**Results for crystals of two elements: minimum optical phonon frequency and volume per atom**

The table lists the minimum optical phonon frequency and volume per atom of 9 crystals of two elements, calculated with AM05 in Quantum ESPRESSO.

| crystal | structure | min. optical phonon at Γ (cm⁻¹) | volume per atom (Å³) |
|---|---|---|---|
| CdTe | wurtzite | 29.2 | 34.880 |
| ZnS | wurtzite | 70.7 | 19.260 |
| MgS | wurtzite | 87.5 | 22.734 |
| InPt3 | Cu3Au type | 105.5 | 15.853 |
| AgPt3 | Cu3Au type | 127.4 | 15.193 |
| GeO2 | rutile | 149.4 | 9.496 |
| PdO | P4_2/mmc | 154.3 | 12.479 |
| NbP | I4_1md | 181.6 | 15.473 |
| LaH2 | fluorite | 826.5 | 14.714 |

- With 826.5 cm⁻¹, LaH2 has the highest minimum optical phonon frequency of all, while the minimum optical phonon frequency of CdTe, 29.2 cm⁻¹, is the lowest in the table.
- Crystals with a higher minimum optical phonon frequency tend to have a smaller volume per atom, though not without exception.
- Compare NbP and GeO2: the first has the higher minimum optical phonon frequency, 181.6 cm⁻¹ against 149.4 cm⁻¹, but its volume per atom is larger, 15.473 Å³ against 9.496 Å³.